Table of minimum optical phonon frequency and effective electron mass for crystals that contain germanium

We calculate the minimum optical phonon frequency and effective electron mass of 9 crystals that contain germanium with PBEsol, using VASP 6.6.1, and collect the results in the table below.

| crystal | min. optical phonon at Γ (cm⁻¹) | electron mass (mₑ) |
|---|---|---|
| Hf3GeO8 (P-4m2) | -142.8 | 0.34 |
| MgGeO3 (R-3c) | -110.1 | 0.31 |
| Sr2Ge (Pnma) | 51.6 | 0.15 |
| MgGeCS (Pmm2) | 136.5 | 0.37 |
| NbInGe2O6 (P4/mmm) | -298.1 | 0.26 |
| TiGeO4 (P-4m2) | 135.4 | 0.36 |
| Al2GeO4 (spinel) | 147.4 | 0.87 |
| Hf2GeN4 (P2_1/m) | 56.3 | 0.44 |
| Cs2GeF6 (Fm-3m) | 61.0 | 0.64 |

Al2GeO4 has the highest minimum optical phonon frequency in the table, 147.4 cm⁻¹, and NbInGe2O6 has the lowest, -298.1 cm⁻¹. In general, a higher minimum optical phonon frequency goes with a larger effective electron mass in this table. Sr2Ge and Hf3GeO8 go against the tendency. The minimum optical phonon frequency of Sr2Ge is higher (51.6 cm⁻¹, compared with -142.8 cm⁻¹), and still its effective electron mass is smaller: 0.15 mₑ compared with 0.34 mₑ. In this table, a negative frequency stands for an imaginary one. An imaginary frequency tells you that the structure is not stable in this form.